We calculate the volume per atom and density of 6 crystals that contain oxygen with PBE, using the unnamed code, and collect the values in the table below. We take the mean atomic mass from the formula, not from the calculations.

| crystal | mean atomic mass (u) | volume per atom (Å³) | density (g/cm³) |
|---|---|---|---|
| MgZn4O (P-3m1) | 50.3 | 21.5 | 3.884 |
| Cd4O3 (P-43m) | 71.1 | 17.1 | 6.915 |
| SrHf2O5 (Cmcm) | 65.6 | 15.6 | 6.974 |
| Al6O (P3m1) | 25.4 | 14.9 | 2.826 |
| Zn2Ga2O3 (P-3m1) | 45.5 | 13.8 | 5.466 |
| CO2 (Imma) | 14.7 | 11.3 | 2.157 |

Crystals with a larger volume per atom mostly have a higher mean atomic mass as well. Counter to this tendency, the mean atomic mass of MgZn4O (50.3 u) is lower than that of Cd4O3 (71.1 u), even though the volume per atom of MgZn4O is larger (21.5 Å³ vs 17.1 Å³). The volume per atom ranges from 11.3 Å³ for CO2 to 21.5 Å³ for MgZn4O. PBE usually gives volumes slightly larger than measured, and so densities slightly too low.